For 8 crystals that contain germanium, the minimum direct gap and mean nearest-neighbour distance were calculated with PBE+rVV10L using VASP 6.6.1. The results are tabulated below.

```
crystal             minimum direct gap (eV)  mean nearest-neighbour distance (Å)
Si5Ge3 (P3m1)                           0.3                                 2.40
Si5Ge (P3m1)                            1.3                                 2.37
Ge3N4 (I-43d)                           1.7                                 1.86
Hf2GeSnO8 (Cmm2)                        2.3                                 1.99
HfSiGe4N8 (R3m)                         1.5                                 1.95
ZrHfSiGeO8 (I-4m2)                      4.7                                 1.77
Si5GeN8 (I-4)                           3.7                                 1.76
Hf3GeO8 (C2/m)                          2.3                                 1.99
```

Where the mean nearest-neighbour distance was larger, the minimum direct gap was usually smaller. Hf2GeSnO8 (mean nearest-neighbour distance 1.99 Å, minimum direct gap 2.3 eV) and Ge3N4 (mean nearest-neighbour distance 1.86 Å, minimum direct gap 1.7 eV) did not fit: the crystal with the larger mean nearest-neighbour distance had the larger minimum direct gap.